This table contains 8 crystals that contain caesium. Their minimum direct gaps were computed with vdW-DF-cx in SIESTA 5.4.2. Relaxation of the crystal structures had been carried out with PBEsol before these calculations. The mean atomic mass follows from the composition and is therefore not a calculated result.

| crystal | mean atomic mass (u) | minimum direct gap (eV) |
|---|---|---|
| Cs2Pb2Br3Cl3 (P4mm) | 102.6 | 2.0 |
| CsGaSe3 (P2_1/c) | 87.9 | 1.8 |
| Cs2Sn2Br3Cl3 (P4mm) | 84.9 | 0.8 |
| Cs2Ge2Br3Cl3 (P4mm) | 75.7 | 0.5 |
| CsRbSn2Cl6 (P4/mmm) | 66.8 | 0.6 |
| Cs2SnCl6 (Fm-3m) | 66.4 | 2.6 |
| Cs2RbKS6 (Cm) | 58.3 | 1.5 |
| CsNaGeCl6 (F-43m) | 49.0 | 1.5 |

No clear relation between the minimum direct gap and the mean atomic mass is apparent in this table.

These results do not indicate whether every crystal listed can be made, and some of the crystals exist only on paper.